### Calculated maximum shift of a host atom, outward shift of the neighbours and maximum gap near the Fermi level of point defects in crystals that contain lutetium

Calculations with r2SCAN in VASP give the maximum shift of a host atom, outward shift of the neighbours and maximum gap near the Fermi level of the 10 point defects in crystals that contain lutetium collected in the table.

| crystal | crystal structure | defect | max. shift of a host atom (Å) | mean outward shift of neighbours (Å) | max. gap near the Fermi level (eV) |
|---|---|---|---|---|---|
| LuNiSb | half-Heusler | Lu vacancy, cell of 23 atoms | 0.056 | -0.02 | 0.3 |
| LuScNi2Sb2 | R3m | Lu vacancy, cell of 23 atoms | 0.065 | -0.02 | 0.3 |
| Lu2CdS4 | spinel | Cd vacancy, cell of 27 atoms | 0.040 | 0.04 | 2.0 |
| LuYTa2O8 | C2 | O vacancy (site 4 of 4), cell of 23 atoms | 0.241 | -0.14 | 2.9 |
| Lu2TaNbO8 | P2 | Nb-on-Lu antisite (site 2 of 2), cell of 24 atoms | 0.071 | -0.03 | 2.9 |
| La2LuY3O9 | P3m1 | O vacancy (site 6 of 9), cell of 44 atoms | 0.070 | 0.03 | 3.0 |
| LuYCl6 | P-6 | Cl vacancy (next to 8 Cl, 2 Lu and 1 Y), cell of 23 atoms | 0.356 | -0.02 | 3.6 |
| RbLuO2 | R-3m | Lu vacancy, cell of 27 atoms | 0.342 | 0.34 | 4.3 |
| LuY2ScO6 | R3 | Sc-on-Y antisite (site 1 of 2), cell of 30 atoms | 0.149 | -0.12 | 4.7 |
| LuAl3O6 | R3 | Lu vacancy, cell of 39 atoms | 0.213 | 0.10 | 5.1 |

As a rule, though not always, the crystals whose maximum gap near the Fermi level is larger are also those whose maximum shift of a host atom is larger. The tendency has exceptions. One is the Lu vacancy in LuAl3O6, which has a larger maximum gap near the Fermi level than the Cl vacancy in LuYCl6 (5.1 eV against 3.6 eV) but a maximum shift of a host atom of 0.213 Å, smaller than the 0.356 Å of the Cl vacancy in LuYCl6. Among the crystals listed, 6 contain oxygen. Their maximum gap near the Fermi level averages 3.8 eV, compared with 1.6 eV for the others.